I calculated the band gap and mean nearest-neighbour distance of 9 crystals of space group P2_1/c with PBEsol, using VASP, and collect the results in the table below. Unlike the other columns, the mean atomic mass is not a result of the calculations but is fixed by the formula.

```
crystal    band gap (eV)  mean atomic mass (u)  mean nearest-neighbour distance (Å)
TaAsO              0.000                    91                                2.210
La2SnPbS6          0.000                    80                                2.656
TiRuO4             0.000                    35                                1.965
BeCuN              0.499                    29                                1.733
Ni2P2O7            0.930                    26                                1.623
TiSnO4             1.882                    38                                1.983
CsInS3             2.017                    69                                2.508
RbAlBr4            2.690                    72                                2.602
SiO2               5.620                    20                                1.616
```

On the whole, the mean atomic mass rises with the mean nearest-neighbour distance: where the mean nearest-neighbour distance is larger, the mean atomic mass is mostly higher too. The trend breaks down for RbAlBr4 relative to TaAsO. Its mean nearest-neighbour distance is larger, at 2.602 Å against 2.210 Å, but its mean atomic mass is lower, at 72 u against 91 u.